Hafnium vacancies: calculated maximum gap near the Fermi level, outward shift of the neighbours and maximum shift of a host atom

Listed below are 7 hafnium vacancies together with their maximum gap near the Fermi level, outward shift of the neighbours and maximum shift of a host atom. These values were obtained from calculations with PBE performed in Quantum ESPRESSO.

```
crystal    crystal structure                                      defect  max. gap near the Fermi level (eV)  mean outward shift of neighbours (Å)  max. shift of a host atom (Å)
ZrHfTiSe6                  –         Hf vacancy, sheet, cell of 35 atoms                                 0.4                                −0.005                          0.104
ZrHfO4                 P-4m2                Hf vacancy, cell of 23 atoms                                 3.1                                 0.110                          0.205
BaHfS3      cubic perovskite                Hf vacancy, cell of 39 atoms                                 0.9                                 0.016                          0.245
HfO2                I4_1/amd                Hf vacancy, cell of 29 atoms                                 4.0                                 0.213                          0.277
ZrHf2TiO8                 Pm  Hf vacancy (site 1 of 2), cell of 23 atoms                                 2.1                                 0.174                          0.363
Hf2SiGeO8                I-4  Hf vacancy (site 1 of 2), cell of 23 atoms                                 3.6                                 0.202                          0.462
Hf3TiO8                 C222  Hf vacancy (site 2 of 2), cell of 35 atoms                                 2.4                                 0.235                          0.498
```

A tendency was apparent for the maximum shift of a host atom to be larger in crystals whose outward shift of the neighbours was larger. A comparison of the Hf vacancy in ZrHfO4 and the Hf vacancy in BaHfS3 gave a contrary result: the Hf vacancy in ZrHfO4 had a larger outward shift of the neighbours (0.110 Å, against 0.016 Å for the Hf vacancy in BaHfS3), but its maximum shift of a host atom was smaller (0.205 Å, against 0.245 Å).